# Table of indium-doped crystals with computed change in volume per atom and distance to the site's neighbours

We computed change in volume per atom and distance to the site's neighbours with PBEsol in CP2K for 19 indium-doped crystals, and the table gives the results.

| crystal | crystal structure | defect | change in volume (%) | mean distance to neighbours (Å) |
|---|---|---|---|---|
| Si2GeSn | Pmm2 | In-doped, cell of 24 atoms | 1.865 | 2.750 |
| Ba5Al5Pb | P-6m2 | In-doped, cell of 33 atoms | 0.621 | 2.847 |
| AgSnSe2 | R-3m | In-doped, cell of 28 atoms | -0.639 | 2.839 |
| GePbTeS | R3m | In-doped, cell of 28 atoms | -1.558 | 2.711 |
| Hf2Al3Cu | R-3m | In-doped, cell of 24 atoms | 1.523 | 2.672 |
| Zn2CdSe3 | P3m1 | In-doped, cell of 24 atoms | 1.446 | 2.670 |
| MgZrN2 | R-3m | In-doped, cell of 28 atoms | 0.847 | 2.322 |
| Cd2SnO4 | Imma | In-doped, cell of 28 atoms | 0.294 | 2.151 |
| PtSb2 | Pa-3 | In-doped, cell of 24 atoms | 0.151 | 2.772 |
| Ge | P6_3/mmc | In-doped, cell of 32 atoms | 1.143 | 2.586 |
| Ge5Sn | I-4m2 | In-doped, cell of 30 atoms | -0.273 | 2.612 |
| Ti2SnC | P6_3/mmc | In-doped, +1.6% biaxial strain in the (0001) plane, cell of 32 atoms | 0.168 | 3.083 |
| CdSnSb2 | R3m | In-doped, cell of 28 atoms | 0.572 | 2.836 |
| Cs2TeCl6 | Fm-3m | In-doped, cell of 36 atoms | -1.492 | 2.542 |
| Hg2TeSe | R3m | In-doped, cell of 28 atoms | 0.657 | 2.732 |
| SiSn5 | P-3m1 | In-doped, cell of 36 atoms | -0.358 | 2.739 |
| Hf2Ge | I4/mcm | In-doped, cell of 24 atoms | 1.773 | 2.852 |
| Sn3PbTe4 | Cmmm | In-doped, cell of 32 atoms | -0.575 | 3.150 |
| Cu2HgSnSe4 | I-42m | In-doped, cell of 40 atoms | -0.489 | 2.623 |

At one end of the change in volume per atom range we find In-doped Si2GeSn with 1.865 %, and at the other end In-doped GePbTeS with -1.558 %. Knowing the change in volume per atom of a crystal here tells you little about its distance to the site's neighbours. Taking the 4 crystals that contain tellurium on their own gives a mean change in volume per atom of -0.742 %, against 0.576 % for the others.